For 8 crystals that contain germanium the table gives density, volume per atom and elastic constant C33, each value calculated at the PET-MAD-S 1.6+D3(BJ) level with UPET 0.3.1.

```
crystal              density (g/cm³)  volume per atom (Å³)  C33 (GPa)
GeSnO4 (P-42_1m)                 6.7                10.585     499.30
Ru4Ge3C (R3)                     9.8                13.396     386.10
ZnGeN2 (R3m)                     6.1                11.389     341.06
MgGeN2 (P3m1)                    4.4                11.805     318.52
MgGeO3 (R-3)                     5.0                 9.615     311.08
Ru4SiGe3 (R3)                    9.7                13.845     293.23
GePbC2 (P3m1)                    8.4                15.028     285.36
Ti2PdPtSiGe (P-4m2)              8.2                16.789     219.43
```

If you run down the column, GeSnO4 has the highest elastic constant C33 at 499.30 GPa, and Ti2PdPtSiGe has the lowest at 219.43 GPa. If you sort by elastic constant C33, the volumes per atom tend to drop as you go, so a higher elastic constant C33 mostly goes with a smaller volume per atom. An exception is Ru4Ge3C: its elastic constant C33 is higher than that of MgGeO3 (386.10 GPa against 311.08 GPa), yet its volume per atom is larger (13.396 Å³ against 9.615 Å³).